**Maximum zone-centre phonon frequency without LO shift and longitudinal speed of sound of crystals of space group R3m, as calculated**

Each row is one of 9 crystals of space group R3m, and the columns give the maximum zone-centre phonon frequency without LO shift and longitudinal speed of sound. The numbers are calculated, using PET-MAD-S 1.6 as implemented in UPET 0.3.1.

| crystal | max. phonon at Γ, no LO shift (cm⁻¹) | longitudinal speed of sound (km/s) |
|---|---|---|
| Sc2AlInN4 | 722 | 8.5 |
| Al4P3N | 706 | 8.1 |
| TiMoN2 | 664 | 6.6 |
| VWPC | 654 | 6.3 |
| Ta2NbWC4 | 642 | 6.0 |
| Zn4CdSeS4 | 341 | 4.8 |
| Ge9Sn | 281 | 4.3 |
| Mg3ZnTe3Se | 305 | 3.8 |
| MgSnBi2 | 269 | 2.6 |

If you sort by maximum zone-centre phonon frequency without LO shift, the longitudinal speed of sound tends to climb along with it. It is a tendency, not a strict rule. One pair that breaks the pattern is Mg3ZnTe3Se and Ge9Sn. The maximum zone-centre phonon frequency without LO shift of Mg3ZnTe3Se is 305 cm⁻¹ and that of Ge9Sn is 281 cm⁻¹, yet the longitudinal speed of sound of Mg3ZnTe3Se, 3.8 km/s, is lower than the 4.3 km/s of Ge9Sn. The 3 crystals that contain nitrogen have a mean longitudinal speed of sound of 7.7 km/s. For the rest, the mean is 4.6 km/s. The longitudinal speed of sound is highest for Sc2AlInN4 (8.5 km/s) and lowest for MgSnBi2 (2.6 km/s).